This page lists the mean nearest-neighbour distance, elastic constant C44 and bulk modulus of 12 crystals of space group I-4. I calculated all values with SevenNet-l3i5+D3(BJ) in SevenNet.

| crystal | mean nearest-neighbour distance (Å) | C44 (GPa) | bulk modulus (GPa) |
|---|---|---|---|
| AlInCu2Te4 | 2.5994 | 28 | 54 |
| GaIn4P5 | 2.4600 | 41 | 62 |
| Al4GaAs4P | 2.4073 | 43 | 77 |
| Al4GaP5 | 2.3550 | 58 | 92 |
| InCu2BSe4 | 2.2333 | 26 | 70 |
| GaCu2BSe4 | 2.2001 | 30 | 70 |
| AlCu2BSe4 | 2.1988 | 32 | 73 |
| Ge5SnN8 | 1.8615 | 119 | 176 |
| ZrHfGe2O8 | 1.8462 | 72 | 220 |
| ZrHfSiGeO8 | 1.7942 | 75 | 231 |
| SiGeSn2O8 | 1.7933 | 32 | 179 |
| GaNO4 | 1.4677 | 26 | 51 |

On the whole, elastic constant C44 rises with bulk modulus in this table, with some exceptions. SiGeSn2O8 does not fit the trend. Compared with Al4GaAs4P, its bulk modulus is higher (179 GPa against 77 GPa), while its elastic constant C44 is lower (32 GPa against 43 GPa). With almost equal bulk moduli, 176 GPa for Ge5SnN8 and 179 GPa for SiGeSn2O8, the two still differ clearly in elastic constant C44: 119 GPa against 32 GPa.